# Density of states near the Fermi level and work function: values for films with (11-20) faces

Listed here are 6 films with (11-20) faces with their density of states near the Fermi level and work function. The values were calculated with PBE, using GPAW.

| crystal | crystal structure | film | DOS within 0.2 eV of the Fermi level (states/eV per atom) | work function (eV) |
|---|---|---|---|---|
| Al2Ni3Sn(11-20) | – | 8 Å, Sn at the surface | 0.7 | 4.44 |
| CaZrCu2Sn2(11-20) | R3m | 6.7 Å | 0.8 | 3.88 |
| SrCaGe4(11-20) | – | 8 Å, Ca at the surface | 0.4 | 3.99 |
| ZrNbSiB(11-20) | R3m | 6.8 Å | 0.8 | 4.03 |
| TaNbSi(11-20) | P3m1 | 5.0 Å | 0.9 | 4.14 |
| Si2GeC(11-20) | R3m | 5.3 Å | 0.5 | 4.99 |

Within this set, knowing the work function of a crystal says little about its density of states near the Fermi level. The work function is largest for Si2GeC(11-20) and smallest for CaZrCu2Sn2(11-20), the two values being 4.99 eV and 3.88 eV.